# Crystals with the antifluorite structure: volume per atom and density

For 13 crystals with the antifluorite structure, the volume per atom and density were calculated with PBE, using the unnamed plane-wave code. The values are given in the table below.

```
crystal  volume per atom (Å³)  density (g/cm³)
Na2Pd                   27.39              3.1
Co2S                    11.31              7.3
Ba2Be                   42.13              3.7
Al2Cu                   16.13              4.0
Cu2Re                   15.82             11.0
Sn2F                    23.46              6.0
Zr2Si                   21.61              5.4
Pt2Ge                   17.00             15.1
Hf2Br                   22.92             10.6
Na2Hg                   33.64              4.1
Si2N                    13.27              2.9
Tl2Se                   36.00              7.5
Al2Pt                   17.53              7.9
```

In this set of crystals, the density shows no clear dependence on the volume per atom. The density is obtained as the mean atomic mass divided by the volume per atom. With the mass in u and the volume in Å³, the quotient is multiplied by 1.6605 to give g/cm³. The smallest volume per atom is obtained for Co2S, with 11.31 Å³, and the largest for Ba2Be, with 42.13 Å³.